# Calculated distance to the site's neighbours, change in volume per atom and maximum atomic spin moment of point defects in crystals that contain lead

This table brings together 7 point defects in crystals that contain lead and reports their distance to the site's neighbours, change in volume per atom and maximum atomic spin moment, which we compute with PBE in VASP.

| crystal | crystal structure | defect | mean distance to neighbours (Å) | change in volume (%) | max. spin moment of an atom (μB) |
|---|---|---|---|---|---|
| EuPb3Te4 | Pm-3m | 12.5% Sb | 3.219 | −1.01 | 6.508 |
| Li4PbSe2I2 | P4/mmm | Te-doped, cell of 36 atoms | 2.854 | −1.16 | 0.067 |
| TiSnPb2O6 | I4mm | 8.33% F | 2.240 | 3.83 | 0.292 |
| ScNbPb2O6 | Amm2 | 8.33% N | 2.212 | 0.66 | 0.469 |
| SrRu2PbO6 | Imm2 | 4.17% N | 1.806 | −0.06 | 1.280 |
| Cs2PbCl6 | Fm-3m | Ga-doped, cell of 36 atoms | 2.388 | −1.66 | 0.115 |
| PbTiO3 | P4mm | Bi-doped, cell of 30 atoms | 2.290 | −0.86 | 0.216 |

Ga-doped Cs2PbCl6 has the smallest change in volume per atom of the set and TiSnPb2O6 with 8.33% F the largest, with −1.66 % and 3.83 %. A larger change in volume per atom usually goes with a smaller distance to the site's neighbours, although the trend is not strict. Compare EuPb3Te4 with 12.5% Sb with Ga-doped Cs2PbCl6: the change in volume per atom of EuPb3Te4 with 12.5% Sb, −1.01 %, exceeds that of Ga-doped Cs2PbCl6, −1.66 %, yet the distance to the site's neighbours of EuPb3Te4 with 12.5% Sb, 3.219 Å, is larger than the 2.388 Å of Ga-doped Cs2PbCl6. Of the crystals in the table, 4 contain oxygen. Their mean change in volume per atom is 0.89 %, against −1.28 % for the remainder.